We run MACE 0.3.16 with MACE-MPA-0 on 7 crystals of space group P-6c2 that contain oxygen and report their calculated mean nearest-neighbour distance and lattice parameter c in the table.

| crystal | mean nearest-neighbour distance (Å) | c (Å) |
|---|---|---|
| BaSi3GeO9 | 1.734 | 9.678 |
| BaTiSi3O9 | 1.741 | 9.885 |
| BaHfSi3O9 | 1.752 | 10.112 |
| SrHfSi3O9 | 1.742 | 10.115 |
| HfSi3PbO9 | 1.745 | 10.133 |
| BaZrSi3O9 | 1.754 | 10.167 |
| BaGe3SnO9 | 1.857 | 10.372 |

Crystals with a larger lattice parameter c mostly have a larger mean nearest-neighbour distance as well. SrHfSi3O9 and BaHfSi3O9 run against this tendency: SrHfSi3O9 has the larger lattice parameter c of the two (10.115 Å against 10.112 Å), yet its mean nearest-neighbour distance, 1.742 Å, is smaller than that of BaHfSi3O9, 1.752 Å. Of all entries, BaGe3SnO9 has the largest lattice parameter c, at 10.372 Å, and BaSi3GeO9 has the smallest, at 9.678 Å. The series BaTiSi3O9 9.885 Å, BaZrSi3O9 10.167 Å, BaHfSi3O9 10.112 Å shows no steady trend in the lattice parameter c down the group.